# Calculated mean nearest-neighbour distance and band gap of crystals that contain rubidium

For 10 crystals that contain rubidium we compute the mean nearest-neighbour distance and band gap with PBEsol, using the unnamed code, and collect the results in the table below. We derive the mean atomic mass from the formula alone, not from the calculations.

```
crystal                    mean nearest-neighbour distance (Å)  mean atomic mass (u)  band gap (eV)
RbTaO3 (cubic perovskite)                                2.178                  62.9          2.050
CsRb5O6 (Imm2)                                           2.144                  54.7          1.782
RbCuAgBr4 (P4_2/mmc)                                     2.596                  82.4          0.000
RbIn2Au4 (I4/mcm)                                        2.844                 157.6          0.000
Rb2Ag2SiGeO6 (C2)                                        1.939                  48.6          1.417
RbAsF6 (R-3)                                             1.909                  34.3          5.401
Rb3W2Cl9 (P6_3/mmc)                                      2.622                  67.4          1.157
Rb2Pb2IBr2Cl3 (Pmm2)                                     3.017                  97.8          1.599
RbBe2BO3F2 (R32)                                         1.607                  22.3          6.046
Rb2CoSe2 (Ibam)                                          2.778                  77.6          0.000
```

The mean nearest-neighbour distance spans a range from 1.607 Å for RbBe2BO3F2 to 3.017 Å for Rb2Pb2IBr2Cl3. The table shows a general tendency for the mean nearest-neighbour distance to rise as the mean atomic mass rises. One exception concerns RbCuAgBr4 and Rb3W2Cl9: RbCuAgBr4 has the higher mean atomic mass, 82.4 u compared with 67.4 u, but its mean nearest-neighbour distance, 2.596 Å, is smaller than the 2.622 Å of Rb3W2Cl9.

With PBEsol, calculated band gaps typically fall below the measured values. Calculations of this kind do not show whether all of these crystals can be made. Some of them exist only on paper.